The table gives net spin moment per atom and density of states near the Fermi level for 8 crystals that contain iron, calculated with PBEsol in FLEUR. Relaxation of the structures was done earlier, with PBE.

```
crystal            net moment per atom (μB)  DOS within 0.2 eV of the Fermi level (states/eV per atom)
GaFe3C (Pm-3m)                         0.63                                                        0.9
MnFe2 (Fmmm)                           1.69                                                        1.2
Fe2NiPt3 (P2/m)                        1.30                                                        1.0
Fe3Pt (P2/m)                           2.15                                                        0.8
FeNi (R-3m)                            1.62                                                        0.9
Mn2FeIr (Heusler)                      1.76                                                        1.0
Fe4Pt (I4/mmm)                         2.25                                                        0.9
FeCo2Pd2 (I4/mmm)                      1.39                                                        0.9
```

The largest net spin moment per atom is that of Fe4Pt, at 2.25 μB, and the smallest is that of GaFe3C, at 0.63 μB. No clear link between density of states near the Fermi level and net spin moment per atom appears here. The net spin moment per atom averages 1.90 μB among the 3 crystals that contain platinum and 1.42 μB among the rest.